Calculated density of states near the Fermi level, distance to the site's neighbours and change in volume per atom of point defects in crystals that contain titanium

For 14 point defects in crystals that contain titanium, we calculated the density of states near the Fermi level, distance to the site's neighbours and change in volume per atom with r2SCAN in the unnamed plane-wave code, and the results are collected in the table below.

```
crystal    crystal structure                      defect  DOS within 0.4 eV of the Fermi level (states/eV per atom)  mean distance to neighbours (Å)  change in volume (%)
Ti                       hcp  La-doped, cell of 36 atoms                                                       1.18                           3.0263                 2.134
TiTaAl2                 C2/m  Pb-doped, cell of 36 atoms                                                       0.54                           2.9245                 1.407
Ti2Sn               P6_3/mmc                    12.5% Sb                                                       0.86                           2.9238                -0.099
Ti2CuAg                 P4mm  Nb-doped, cell of 32 atoms                                                       0.57                           2.9120                 0.354
Ti10Ga6C               P-31m  Ge-doped, cell of 51 atoms                                                       0.84                           2.8333                -0.162
Ti2Si3Ge                  P2  Ga-doped, cell of 36 atoms                                                       0.36                           2.7053                 0.149
TiCoSi                 P-62m  Ni-doped, cell of 27 atoms                                                       0.63                           2.6291                 0.190
Ti5Ni4P4                I4/m  Pt-doped, cell of 26 atoms                                                       0.64                           2.6264                 2.023
TiV3O8                  Cmmm   P-doped, cell of 24 atoms                                                       0.20                           2.3397                14.169
Ba2TiNbO6             P4/mmm   P-doped, cell of 30 atoms                                                       0.19                           2.2827                 4.335
Hf4TiN5               I4/mmm  Nb-doped, cell of 50 atoms                                                       0.33                           2.2731                -0.234
HfTi3C2N2                 Pm  Zr-doped, cell of 32 atoms                                                       0.29                           2.2191                 1.976
ZrHfTiN3                Imm2   C-doped, cell of 30 atoms                                                       0.37                           2.2100                 0.551
TiIrO4                  Cmmm  Al-doped, cell of 24 atoms                                                       0.34                           1.9139                -2.277
```

A higher density of states near the Fermi level is, for most entries, accompanied by a larger distance to the site's neighbours. One departure from this trend involves C-doped ZrHfTiN3 and P-doped TiV3O8: although the density of states near the Fermi level of C-doped ZrHfTiN3 is higher (0.37 states/eV per atom versus 0.20 states/eV per atom), its distance to the site's neighbours, 2.2100 Å, is smaller than that of P-doped TiV3O8, 2.3397 Å.

Of all entries, La-doped Ti has the highest density of states near the Fermi level (1.18 states/eV per atom) and P-doped Ba2TiNbO6 the lowest (0.19 states/eV per atom). For the 3 entries that contain oxygen, the mean density of states near the Fermi level is 0.24 states/eV per atom, against 0.60 states/eV per atom for the others.